This table covers 8 crystals of space group P-3m1 that contain nitrogen. Their lattice parameter a and density come from PET-OMAD-S calculations run in UPET 0.3.1.

| crystal | a (Å) | density (g/cm³) |
|---|---|---|
| SrMg2N2 | 3.607 | 3.829 |
| ScGaN2 | 3.085 | 5.759 |
| Zr2TiN3 | 3.142 | 6.877 |
| Hf2SN2 | 3.556 | 9.958 |
| Hf5NbN6 | 3.170 | 13.179 |
| YAlInN3 | 3.223 | 6.456 |
| YAl2N3 | 3.079 | 4.994 |
| Sc2VN3 | 3.041 | 5.045 |

No clear link between the density and the lattice parameter a appears in these data. At 3.607 Å, the lattice parameter a of SrMg2N2 is the largest in the set, and at 3.041 Å, that of Sc2VN3 is the smallest.